Calculated surface energy and mean nearest-neighbour distance for films with (010) faces

Below are 14 films with (010) faces. Their surface energy and mean nearest-neighbour distance come from calculations with PET-OMAD-S, run in UPET 0.3.1.

| crystal | crystal structure | film | surface energy (J/m²) | mean nearest-neighbour distance (Å) |
|---|---|---|---|---|
| W2C(010) | Pbcn | 12.1 Å | 3.436 | 2.083 |
| FeS2(010) | Pnnm | 13.5 Å | 1.402 | 2.160 |
| Cu2SnS3(010) | Cc | 17.4 Å | 0.444 | 2.280 |
| TiMo2S4(010) | C2/m | 4.7 Å | 1.151 | 2.342 |
| PbF2(010) | Pnma | 7.7 Å | 0.277 | 2.349 |
| Ga2Se3(010) | Cc | 17.5 Å | 0.363 | 2.373 |
| PdPtGe2(010) | Pmc2_1 | 18.5 Å | 1.726 | 2.470 |
| TiSi(010) | Cmmm | 12.4 Å | 1.268 | 2.621 |
| SrZrAl2Ge2(010) | Imm2 | 8.5 Å | 0.803 | 2.637 |
| W5Mo(010) | Cmmm | 6.8 Å | 3.458 | 2.674 |
| TiAl2(010) | Cmmm | 6.1 Å | 1.713 | 2.715 |
| NbPt2(010) | Immm | 9.9 Å | 2.828 | 2.735 |
| Bi3SbTe3Se3(010) | Cm | 6.3 Å | 0.384 | 2.759 |
| Sr2Si(010) | Pnma | 5.2 Å | 0.417 | 3.045 |

For the surface energy, the two ends of the range are W5Mo(010) and PbF2(010). W5Mo(010) sits at the top with 3.458 J/m², and PbF2(010) sits at the bottom with 0.277 J/m². Knowing the surface energy of a crystal here tells us little about its mean nearest-neighbour distance. The two are not clearly related.